### The outward shift of the neighbours and maximum shift of a host atom of point defects in crystals that contain aluminium from calculation

The table that follows gives calculated values of outward shift of the neighbours and maximum shift of a host atom for 13 point defects in crystals that contain aluminium. All calculations were run in LAMMPS 22 Jul 2025 with EAM.

<table>
<tr><th>crystal</th><th>crystal structure</th><th>defect</th><th>mean outward shift of neighbours (Å)</th><th>max. shift of a host atom (Å)</th></tr>
<tr><td>Al2Cu</td><td>I4/mcm</td><td>Al vacancy, cell of 23 atoms</td><td>-0.02</td><td>0.08</td></tr>
<tr><td>Zr2Al</td><td>I4/mcm</td><td>Al vacancy, −0.8% biaxial strain in the (001) plane, cell of 23 atoms</td><td>-0.12</td><td>0.15</td></tr>
<tr><td>Al3Ni</td><td>Pmmm</td><td>Ni-on-Al antisite (next to 10 Al and 2 Ni), cell of 32 atoms</td><td>-0.06</td><td>0.09</td></tr>
<tr><td>Al4Cu</td><td>I4/mmm</td><td>Al-on-Cu antisite, cell of 25 atoms</td><td>0.04</td><td>0.07</td></tr>
<tr><td>TiAlCu</td><td>P3m1</td><td>Ti vacancy, cell of 26 atoms</td><td>-0.05</td><td>0.07</td></tr>
<tr><td>Al</td><td>hcp</td><td>Al vacancy, −2.4% biaxial strain in the (0001) plane, cell of 35 atoms</td><td>-0.04</td><td>0.05</td></tr>
<tr><td>TiAl3</td><td>Cmmm</td><td>Al-on-Ti antisite, cell of 36 atoms</td><td>-0.01</td><td>0.02</td></tr>
<tr><td>TiTaAl6</td><td>P4/mmm</td><td>Ti vacancy, cell of 31 atoms</td><td>-0.07</td><td>0.09</td></tr>
<tr><td>MgAl3</td><td>Cmmm</td><td>Al-on-Mg antisite, cell of 32 atoms</td><td>-0.02</td><td>0.04</td></tr>
<tr><td>MgAl2</td><td>P-3m1</td><td>Al-on-Mg antisite, cell of 27 atoms</td><td>-0.03</td><td>0.05</td></tr>
<tr><td>Al3CoNi2</td><td>Cmmm</td><td>Al vacancy (next to 2 Co and 6 Ni), cell of 23 atoms</td><td>-0.07</td><td>0.09</td></tr>
<tr><td>Al7Ni</td><td>C2/m</td><td>Ni vacancy, cell of 31 atoms</td><td>0.02</td><td>0.08</td></tr>
<tr><td>TiAl2</td><td>I4_1/amd</td><td>Ti-on-Al antisite (next to 8 Al and 4 Ti), cell of 24 atoms</td><td>0.01</td><td>0.03</td></tr>
</table>

Within this set, the Al vacancy in Zr2Al shows the largest maximum shift of a host atom and the Al-on-Ti antisite in TiAl3 the smallest. Where the outward shift of the neighbours is larger, the maximum shift of a host atom is usually smaller. The tendency is not without exceptions. Thus the Ni vacancy in Al7Ni has a larger outward shift of the neighbours than the Al vacancy in Al (0.02 Å against -0.04 Å), yet its maximum shift of a host atom is larger: 0.08 Å compared with 0.05 Å.